We calculated the volume per atom and density of 14 crystals of space group P-31m that contain nitrogen. The method was MACE-MPA-0. The program was MACE. The results are collected in the table below. Note the mean atomic mass in the table. It depends only on the formula and is not a calculation result.

```
crystal,volume per atom (Å³),mean atomic mass (u),density (g/cm³)
Cr2N,9.35,39.33,6.99
TiCr2Mo3N6,9.45,43.65,7.67
Ti2CrMo3N6,9.68,43.30,7.43
HfTi5N6,10.25,41.82,6.78
HfW5N6,10.27,98.48,15.92
V2N,10.58,38.63,6.06
V6PN2,11.78,40.52,5.71
Ti6NO2,12.25,37.02,5.02
Mo2N,12.40,68.64,9.19
W2N,12.54,127.23,16.84
Zr3C2N,12.79,51.95,6.75
Zr6C5N,12.88,51.78,6.68
Mn2FeC6N6,13.59,21.46,2.62
Nb2N,13.82,66.61,8.00
```

We looked for a connection between the mean atomic mass and the volume per atom. In this table, none is clearly visible. Let us start with the volume per atom. Nb2N has the largest volume per atom in the table, at 13.82 Å³. Cr2N has the smallest, at 9.35 Å³. Not every crystal here has been made. Some exist only on paper, and calculations of this kind cannot tell us which ones can be.